Crystals of space group R-3m: formation energy, maximum atomic spin moment and volume per atom

Below are 8 crystals of space group R-3m with their formation energy, maximum atomic spin moment and volume per atom. I computed every value in VASP 6.6.1 at the PBE+U level.

| crystal | formation energy (eV/atom) | max. spin moment of an atom (μB) | volume per atom (Å³) |
|---|---|---|---|
| Li2MnCu3F8 | -2.240 | 4.7 | 12.32 |
| Na3Li2CoF8 | -2.804 | 3.2 | 12.76 |
| Cr3Ag2BiO8 | -1.638 | 2.9 | 12.89 |
| SrVNi3O8 | -1.658 | 1.3 | 13.16 |
| Sr6Gd2W3O18 | -3.042 | 6.8 | 14.79 |
| K2Mn3CuF12 | -2.733 | 4.2 | 16.56 |
| Rb2Mn3GeF12 | -2.966 | 4.7 | 17.49 |
| Cs2NaCoF6 | -2.773 | 3.3 | 17.87 |

In this table Sr6Gd2W3O18 reaches the largest maximum atomic spin moment, 6.8 μB, while SrVNi3O8 has the smallest maximum atomic spin moment, 1.3 μB. Most crystals with a larger maximum atomic spin moment come out with a lower formation energy. Li2MnCu3F8 has a larger maximum atomic spin moment than Na3Li2CoF8 (4.7 μB against 3.2 μB), yet its formation energy is higher (-2.240 eV/atom against -2.804 eV/atom).